Computed static permittivity, elastic constant C13 and electronic permittivity for a set of crystals of space group R3m

The static permittivity, elastic constant C13 and electronic permittivity shown for these 7 crystals of space group R3m are calculated values, obtained with PBEsol in the unnamed plane-wave code.

<table>
<tr><th>crystal</th><th>static relative permittivity</th><th>C13 (GPa)</th><th>electronic relative permittivity</th></tr>
<tr><td>Mg4CdSe2S3</td><td>7.5</td><td>38</td><td>4.79</td></tr>
<tr><td>MgZnSe2</td><td>8.9</td><td>36</td><td>6.04</td></tr>
<tr><td>Zn5Cd2S7</td><td>9.3</td><td>47</td><td>6.18</td></tr>
<tr><td>Zn3CdSeS3</td><td>9.7</td><td>44</td><td>6.52</td></tr>
<tr><td>TiSiC2</td><td>20.1</td><td>102</td><td>13.30</td></tr>
<tr><td>YSc2In2N5</td><td>46.0</td><td>99</td><td>9.34</td></tr>
<tr><td>Sc2GaIn2N5</td><td>48.2</td><td>101</td><td>9.36</td></tr>
</table>

Across the table, elastic constants C13 run from 36 GPa for MgZnSe2 to 102 GPa for TiSiC2. Where the elastic constant C13 is higher, the electronic permittivity is usually higher too.

Mg4CdSe2S3 and MgZnSe2 do not fit the pattern. The elastic constant C13 of Mg4CdSe2S3, 38 GPa, is higher than that of MgZnSe2, 36 GPa, but its electronic permittivity is lower: 4.79 versus 6.04. The elastic constant C13 of TiSiC2 is 102 GPa, almost that of Sc2GaIn2N5, 101 GPa. Their electronic permittivities, 13.30 and 9.36, are clearly apart. Those that contain selenium, 3 in all, reach a mean elastic constant C13 of 39 GPa, while the remaining crystals average 87 GPa.